Bulk modulus and Debye temperature of crystals of space group R-3m that contain nitrogen

For 9 crystals of space group R-3m that contain nitrogen, the bulk modulus and Debye temperature below were calculated with PET-MAD-S 1.6 using UPET 0.3.1. The mean atomic mass is not calculated but follows from the formula.

| crystal | bulk modulus (GPa) | elastic Debye temperature (K) | mean atomic mass (u) |
|---|---|---|---|
| Nb3N2 | 231.3 | 405.9 | 61.35 |
| Hf5CN4 | 224.5 | 470.9 | 96.05 |
| Hf5C2N3 | 219.3 | 490.6 | 95.85 |
| Al2In5N7 | 204.1 | 563.6 | 51.87 |
| Zr5C2N3 | 216.1 | 666.0 | 52.22 |
| ZnSiN2 | 249.3 | 721.1 | 30.37 |
| Y2Sc5N7 | 174.6 | 783.1 | 35.76 |
| YSc4N5 | 181.4 | 819.2 | 33.88 |
| Ti5C2N3 | 259.2 | 886.4 | 30.54 |

Where the mean atomic mass is higher, the Debye temperature is mostly lower. Against this, YSc4N5 has a higher mean atomic mass than ZnSiN2 (33.88 u against 30.37 u) but a higher Debye temperature (819.2 K against 721.1 K). The highest Debye temperature belongs to Ti5C2N3 (886.4 K), the lowest Debye temperature to Nb3N2 (405.9 K). Series with one element going down a group: Ti5C2N3 886.4 K, Zr5C2N3 666.0 K, Hf5C2N3 490.6 K. The Debye temperature falls throughout.